The table lists gap between filled and empty levels, distance to the site's neighbours, change in volume per atom and maximum atomic spin moment for 10 point defects in crystals that contain titanium. I calculated every value with r2SCAN, running the unnamed code.

\begin{tabular}{lrrrrrr}
\hline
crystal & crystal structure & defect & gap between filled and empty levels (eV) & mean distance to neighbours (Å) & change in volume (\%) & max. spin moment of an atom (μB) \\
\hline
Li2TiF6 & P4\_2/mnm & Fe-doped, cell of 36 atoms & 0.43 & 1.8368 & -0.3 & 3.160 \\
La2Ti2O7 & Fd-3m & V-doped, cell of 44 atoms & 0.72 & 1.9697 & -0.3 & 0.807 \\
MgTi2O5 & Cmcm & V-doped, cell of 48 atoms & 1.21 & 1.9577 & -0.3 & 0.774 \\
Ti3SnO8 & Immm & 12.5\% N & 1.02 & 2.0645 & 2.3 & 0.662 \\
BaTiO3 & R3m & N-doped, cell of 35 atoms & 1.23 & 2.0329 & 0.9 & 0.618 \\
TiBi2O5 & Cmc2\_1 & P-doped, cell of 32 atoms & 0.84 & 2.3522 & 4.4 & 0.453 \\
Mg2TiO4 & spinel & 3.12\% Cl & 1.29 & 2.3854 & 2.3 & 0.405 \\
Ti3Pb2O8 & C2/m & Sb-doped, cell of 26 atoms & 0.21 & 1.9902 & 0.9 & 0.317 \\
TiO2 & rutile & 12.5\% Br & 0.00 & 2.5040 & 14.2 & 0.312 \\
PbTiO3 & P2\_1/m & Bi-doped, cell of 30 atoms & 0.60 & 2.4355 & 0.6 & 0.159 \\
\hline
\end{tabular}

Broadly speaking, a crystal with a larger change in volume per atom also has a larger distance to the site's neighbours, but the pattern is not strict. Against this, Ti3SnO8 with 12.5% N has a larger change in volume per atom than Bi-doped PbTiO3 (2.3 % against 0.6 %), while its distance to the site's neighbours is smaller: 2.0645 Å against 2.4355 Å.